# Maximum gap near the Fermi level, distance to the site's neighbours and change in volume per atom for a set of point defects in crystals that contain nitrogen

Unnamed-code calculations with r2SCAN gave the maximum gap near the Fermi level, distance to the site's neighbours and change in volume per atom of the 13 point defects in crystals that contain nitrogen in the table.

| crystal | crystal structure | defect | max. gap near the Fermi level (eV) | mean distance to neighbours (Å) | change in volume (%) |
|---|---|---|---|---|---|
| YN | rock salt | La-doped, cell of 54 atoms | 0.58 | 2.53 | 1.02 |
| Sc3In2N5 | C2/m | Cd-doped, cell of 30 atoms | 2.04 | 2.37 | 0.33 |
| GaN | wurtzite | 6.25% Re | 2.51 | 2.03 | 1.32 |
| LaN3O6 | R3m | Sr-doped, cell of 50 atoms | 2.61 | 2.66 | 0.69 |
| Sc2InN3 | Immm | 25% Zr | 1.39 | 2.26 | 1.32 |
| YGa2N3 | P3m1 | Zn-doped, cell of 24 atoms | 1.41 | 2.07 | 0.51 |
| InAlN2 | Cm | C-doped, cell of 32 atoms | 1.03 | 2.08 | 0.80 |
| Hf3N4 | I-43d | Mg-doped, cell of 56 atoms | 1.52 | 2.37 | -0.09 |
| GaAlN2 | Cm | 16.7% Sn | 2.55 | 2.12 | 4.81 |
| Y3Sc4N7 | C2/m | 12.5% Ca | 0.63 | 2.44 | 1.86 |
| TaNO | P2_1/c | 12.5% P | 1.55 | 2.36 | 5.71 |
| AlGa2N3 | Imm2 | Hg-doped, cell of 30 atoms | 2.08 | 2.22 | 2.75 |
| ScInN2 | P3m1 | 16.7% Ti | 1.88 | 1.94 | -1.93 |

Sr-doped LaN3O6 has the largest distance to the site's neighbours in the table (2.66 Å), and ScInN2 with 16.7% Ti has the smallest distance to the site's neighbours (1.94 Å). No consistent trend links maximum gap near the Fermi level and distance to the site's neighbours in these data.